### Formation energy, mean nearest-neighbour distance and density calculated for crystals of two elements

For 16 crystals of two elements, the formation energy, mean nearest-neighbour distance and density were calculated with SevenNet-l3i5 using SevenNet, and the results are collected in the table. The column for mean atomic mass was filled in from the formulas, not from the calculations.

```
crystal    structure  formation energy (eV/atom)  mean nearest-neighbour distance (Å)  density (g/cm³)  mean atomic mass (u)
SiO2          P6_422                      -2.789                                 1.62              2.4                  20.0
Cu3N          P6_322                       0.418                                 2.01              7.6                  51.2
PtSn2           P31m                      -0.356                                 2.74             10.2                 144.2
Si5C3             Pm                       0.186                                 1.83              2.8                  22.1
Fe2P           P-62m                      -0.530                                 2.27              7.1                  47.6
NbZn3     Cu3Au type                      -0.174                                 2.79              7.8                  72.3
FeNi         WC type                      -0.036                                 2.51              8.5                  57.3
Ag3Pb          Fm-3m                       0.082                                 3.00             10.6                 132.7
GaPt3     Cu3Au type                      -0.448                                 2.79             17.7                 163.7
TiO2           Fd-3m                      -3.025                                 1.82              1.8                  26.6
AlCu7          P-6m2                      -0.095                                 2.57              8.1                  59.0
Hf2N          rutile                      -1.277                                 2.24             13.2                 123.7
BN       zinc blende                      -1.245                                 1.57              3.5                  12.4
Ni2Ge           Pnma                      -0.327                                 2.39              8.9                  63.3
WSe3          P6/mmm                       0.235                                 2.50              5.7                 105.2
SiGe7             R3                       0.115                                 2.44              5.2                  67.1
```

A higher mean atomic mass tended to go with a higher density in this set. Against this tendency, WSe3 had a higher mean atomic mass than FeNi (105.2 u against 57.3 u) but a density that was lower (5.7 g/cm³ against 8.5 g/cm³). The volume per atom explained the result: 30.9 Å³ for WSe3 against 11.2 Å³ for FeNi. This difference more than made up for the heavier atoms of WSe3, so WSe3 was the less dense crystal.